### Table of distance to the site's neighbours, change in volume per atom and gap between filled and empty levels for point defects in crystals that contain oxygen

Below are the distance to the site's neighbours, change in volume per atom and gap between filled and empty levels for 6 point defects in crystals that contain oxygen. All values were calculated with revPBE+D3(BJ) using CP2K.

```
crystal	crystal structure	defect	mean distance to neighbours (Å)	change in volume (%)	gap between filled and empty levels (eV)
SiGeO4	P-42_1m	Ga-doped, cell of 24 atoms	1.9479	1.108	0.00
LiH2BrO	Cmcm	25% Te	2.4256	4.039	0.00
MgIn4CdO8	F-43m	12.5% H	2.2679	1.698	0.00
MgZnO2	R-3m	25% Au, −1.5% biaxial strain in the (0001) plane	2.2922	4.572	0.05
Cs2O	R-3m	25% N	2.9823	4.525	0.12
SiSn3O8	R-3	N-doped, cell of 24 atoms	2.0431	0.559	1.01
```

For these crystals, the distance to the site's neighbours does not follow the gap between filled and empty levels in any clear way.